### A data brief on elemental crystals: density and volume per atom

We calculated the density and volume per atom of 11 elemental crystals with revPBE, using VASP 6.6.1. The results are summarized in the table.

```
crystal,structure,density (g/cm³),volume per atom (Å³)
Se,Pm-3m,6,23.2
Cu,Pm-3m,7,14.4
Rh,diamond,8,21.4
Yb,hcp,7,38.4
Ta,Pm-3m,14,20.9
C,Pm-3m,4,5.6
Ga,P6/mmm,6,19.9
Na,bcc,1,39.3
Zn,diamond,4,26.2
V,bcc,6,13.7
Ta,P6/mmm,16,18.9
```

Knowing the volume per atom of a crystal here says little about its density. Density is the mean atomic mass divided by the volume per atom. With mass in u and volume in Å³, multiplying by 1.6605 gives the density in g/cm³. Of all entries, Na shows the lowest density, 1 g/cm³, while Ta (P6/mmm) shows the highest, 16 g/cm³.